## Results for crystals of three elements: band gaps

Calculations with WC in PySCF yield the band gaps of 11 crystals of three elements, which the table collects. All structures used here had first been relaxed with PBE. The column of mean atomic mass follows from the chemical formula and was not calculated.

```
crystal         structure  band gap (eV)  mean atomic mass (u)
PdSeS               P2_13           0.00                  72.5
InBP2                P3m1           0.00                  46.9
Eu3FeO              Pm-3m           0.00                 105.5
InTlBi2            P4/mmm           0.00                 184.3
BaTiO3   cubic perovskite           1.64                  46.6
CsPbBr3            I4/mcm           1.72                 116.0
SrTiO3   cubic perovskite           1.73                  36.7
CsNaSe             P4/nmm           1.88                  78.3
TiGeO3               Amm2           1.98                  33.7
NaLiO            P6_3/mmc           2.87                  15.3
ScAlN2               P3m1           3.05                  25.0
```

A nearly equal mean atomic mass, 46.9 u for InBP2 and 46.6 u for BaTiO3, does not mean a similar band gap. The values are 0.00 eV and 1.64 eV. On the whole, a higher mean atomic mass goes with a smaller band gap. CsPbBr3 and InBP2 go against this tendency: CsPbBr3 has the higher mean atomic mass of the two (116.0 u against 46.9 u), yet its band gap, 1.72 eV, is larger than that of InBP2, 0.00 eV.